A comparison of density and shear modulus across crystals of four elements

For 9 crystals of four elements, the density and shear modulus were calculated with PET-MAD-S 1.6+D3(BJ), using UPET, and the results are collected in the following table.

| crystal | density (g/cm³) | shear modulus (GPa) |
|---|---|---|
| Li2Zn2AsP (P-4m2) | 4.36 | 53 |
| InSbTe2Se (Cm) | 6.28 | 10 |
| Sc5Ga2InN8 (P1) | 4.73 | 59 |
| Cd3HgSe3S (Pm) | 6.05 | 14 |
| Ga12Te9SeS2 (P31m) | 5.22 | 18 |
| Ti3Pt3SiGe2 (C222_1) | 9.77 | 69 |
| SiSn2PbO8 (Cmmm) | 7.38 | 101 |
| GeSnSe2S2 (C2/m) | 4.93 | 20 |
| Bi6Te3Se4S2 (C2/m) | 7.41 | 18 |

The table offers no clear connection between the shear modulus of a crystal and its density. The 5 crystals that contain selenium have a mean shear modulus of 16 GPa, compared with 70 GPa for the remainder. The shear modulus is highest for SiSn2PbO8, at 101 GPa, and lowest for InSbTe2Se, at 10 GPa.